Yttrium-doped crystals that contain oxygen and their maximum gap near the Fermi level, substitution energy and maximum atomic spin moment

The calculations cover 7 yttrium-doped crystals that contain oxygen. They were run with PBEsol in VASP. The table collects the resulting maximum gap near the Fermi level, substitution energy and maximum atomic spin moment.

| crystal | crystal structure | defect | max. gap near the Fermi level (eV) | substitution energy (eV) | max. spin moment of an atom (μB) |
|---|---|---|---|---|---|
| MoO3 | P2_1/c | Y-doped, cell of 32 atoms | 1.307 | 2.384 | 0.519 |
| GdBi2IO4 | P4/mmm | Y-doped, cell of 32 atoms | 1.361 | -0.218 | 6.776 |
| GdB3O6 | C2/c | Y-doped, cell of 40 atoms | 3.095 | -0.130 | 6.796 |
| Hf2SiSnO8 | I-4m2 | Y-doped, cell of 24 atoms | 3.295 | 2.725 | 0.072 |
| Zr2HfTiO8 | P-42m | Y-doped, cell of 24 atoms | 3.406 | 1.995 | 0.079 |
| ZrHfGe2O8 | P422 | Y-doped, cell of 48 atoms | 3.658 | 1.883 | 0.035 |
| ZrO2 | Ccce | Y-doped, +2% biaxial strain in the (110) plane, cell of 24 atoms | 4.113 | 2.058 | 0.061 |

The range of the maximum atomic spin moment runs from 0.035 μB for Y-doped ZrHfGe2O8 to 6.796 μB for Y-doped GdB3O6. The maximum atomic spin moment and the maximum gap near the Fermi level tend to move in opposite directions. A larger maximum atomic spin moment mostly comes with a smaller maximum gap near the Fermi level. An exception appears with Y-doped GdB3O6 and Y-doped MoO3. Of the two, Y-doped GdB3O6 has the larger maximum atomic spin moment: 6.796 μB versus 0.519 μB. Its maximum gap near the Fermi level, however, is larger: 3.095 eV versus 1.307 eV. Two conventions apply. The defects are neutral. Their energies refer to exchange of atoms with the pure elements.